# Zirconium-doped crystals: calculated distance to the site's neighbours and substitution energy

The following table gives calculated values of distance to the site's neighbours and substitution energy for 15 zirconium-doped crystals. The calculations were carried out in VASP at the r2SCAN level.

```
crystal     crystal structure                      defect  mean distance to neighbours (Å)  substitution energy (eV)
TaV2              cubic Laves  Zr-doped, cell of 24 atoms                            3.029                      0.79
RuO2                 P4_2/mnm  Zr-doped, cell of 24 atoms                            2.076                     -6.27
HfTa2Nb3N6               Amm2  Zr-doped, cell of 24 atoms                            2.272                     -1.11
Hf2NbCN2                 P3m1  Zr-doped, cell of 24 atoms                            2.275                      0.08
TaNbP2                     C2  Zr-doped, cell of 36 atoms                            2.589                     -0.46
YAl2              cubic Laves  Zr-doped, cell of 24 atoms                            3.242                      0.21
TiAl3                  I4/mmm  Zr-doped, cell of 36 atoms                            2.862                     -0.08
HfTi2CN2                P-3m1  Zr-doped, cell of 24 atoms                            2.260                      0.22
Y4As2S3                 P-6m2  Zr-doped, cell of 27 atoms                            2.574                      1.61
NaScO2               I4_1/amd  Zr-doped, cell of 32 atoms                            2.163                      1.77
NbSiAs                 P4/nmm  Zr-doped, cell of 24 atoms                            2.743                     -0.48
LaY3Se4                 Pm-3m  Zr-doped, cell of 32 atoms                            2.792                      1.72
Li                        bcc  Zr-doped, cell of 54 atoms                            3.048                      2.03
ScCuTeS                  Pmm2  Zr-doped, cell of 32 atoms                            2.453                      0.94
ScP                 rock salt  Zr-doped, cell of 32 atoms                            2.652                      0.05
```

At the upper end of the distance to the site's neighbours values stands Zr-doped YAl2 with 3.242 Å, and at the lower end stands Zr-doped RuO2 with 2.076 Å. Sorting the crystals by distance to the site's neighbours does not bring their substitution energy into any recognizable order.

The defect energies are for neutral defects, with atoms exchanged against the pure elements.